For 8 crystals of space group R3m that contain oxygen I ran GLLB-SC calculations in GPAW. The table shows the resulting band gaps. For the structures I used r2SCAN relaxations done in advance, with a different method from the one used here. The average atomic mass is fixed by the formula, so it doesn't depend on the calculations.

| crystal | band gap (eV) | mean atomic mass (u) |
|---|---|---|
| WSiSn2O8 | 3.465 | 48 |
| Ba3AsPO8 | 7.673 | 50 |
| RbBrO3 | 6.102 | 43 |
| Rb2IBrO6 | 5.364 | 47 |
| RbClO3 | 7.985 | 34 |
| RbIO3 | 4.453 | 52 |
| LiCNO | 8.080 | 12 |
| KClO3 | 7.777 | 25 |

The mean atomic mass and the band gap run against each other fairly well: a higher mean atomic mass mostly means a smaller band gap, with some exceptions. It doesn't hold for every pair. For Ba3AsPO8 I get a mean atomic mass of 50 u and a band gap of 7.673 eV, for Rb2IBrO6 a mean atomic mass of 47 u and a band gap of 5.364 eV, so Ba3AsPO8 has the higher mean atomic mass but its band gap is larger.